# Crystals that contain tin: bulk modulus and transverse speed of sound

This entry collects bulk modulus and transverse speed of sound of 12 crystals that contain tin. We calculated everything with PET-OMat-S+D3(BJ), using UPET.

| crystal | structure | bulk modulus (GPa) | transverse speed of sound (km/s) |
|---|---|---|---|
| GeSnO4 | Cmmm | 197 | 3.83 |
| TiSi8SnC10 | R3m | 196 | 5.79 |
| SnO2 | Pbcn | 175 | 3.40 |
| Li2WSnO6 | R3 | 135 | 3.60 |
| SnSO | P2_13 | 104 | 1.93 |
| Ga2CdSnAs4 | I-42m | 60 | 2.15 |
| SiGeSn2 | R3m | 51 | 2.53 |
| Si3Ge6Sn5 | R3m | 51 | 2.57 |
| TiSnS4 | Imma | 46 | 2.71 |
| Cs4Sn3PbBr12 | Im-3m | 21 | 1.45 |
| Cs4SnPb3Br12 | Im-3m | 21 | 1.37 |
| K8SnPbI12 | P2/m | 13 | 1.28 |

On the whole, crystals with a higher transverse speed of sound also have a higher bulk modulus, though not every pair follows this. TiSnS4 and SnSO don't fit this. The transverse speed of sound of TiSnS4 is higher (2.71 km/s vs. 1.93 km/s), but its bulk modulus of 46 GPa is lower than the 104 GPa of SnSO.